# Comparison of estimated Vickers hardness, volume per atom and Poisson's ratio across crystals that contain gallium

This table collects the estimated Vickers hardness, volume per atom and Poisson's ratio of 15 crystals that contain gallium. The values come from PET-MAD-S 1.6 calculations carried out in UPET.

| crystal | structure | estimated Vickers hardness (GPa) | volume per atom (Å³) | Poisson's ratio |
|---|---|---|---|---|
| Al2GaIn2Sb3As2 | Pm | 4.1 | 28.744 | 0.2789 |
| Al2GaSb3 | I-4m2 | 4.0 | 29.343 | 0.2744 |
| AlGa5As3P2N | Cm | 7.6 | 19.590 | 0.2438 |
| Al2GaInP4 | Pm | 6.4 | 21.692 | 0.2662 |
| Ga3AsN2 | Imm2 | 10.7 | 14.435 | 0.2668 |
| Ga2InSb2P | I-4m2 | 4.2 | 27.671 | 0.2728 |
| Al2Ga4In2As5N3 | Pm | 7.0 | 18.848 | 0.2753 |
| Al4GaAs5 | I-4 | 6.0 | 22.908 | 0.2516 |
| GaInN2 | P3m1 | 11.2 | 13.443 | 0.2983 |
| Al2GaAsP2 | I-4m2 | 6.9 | 21.199 | 0.2461 |
| AlGa2In4As7 | C2 | 4.7 | 25.893 | 0.2733 |
| Ga4As3N | P-43m | 6.8 | 19.439 | 0.2663 |
| Ga2InSb3 | I-4m2 | 3.8 | 30.902 | 0.2638 |
| AlGa3Sb3P | Pmm2 | 5.2 | 26.638 | 0.2446 |
| Ga3In2As3N2 | C2 | 7.2 | 19.330 | 0.2700 |

The volume per atom and the estimated Vickers hardness broadly move in opposite directions across the table. The trend does not hold for AlGa5As3P2N against Al2Ga4In2As5N3. Although AlGa5As3P2N has a larger volume per atom, 19.590 Å³ compared with 18.848 Å³, its estimated Vickers hardness of 7.6 GPa is higher than the 7.0 GPa of Al2Ga4In2As5N3. The 5 crystals that contain antimony have a mean volume per atom of 28.660 Å³, against 19.678 Å³ for the others.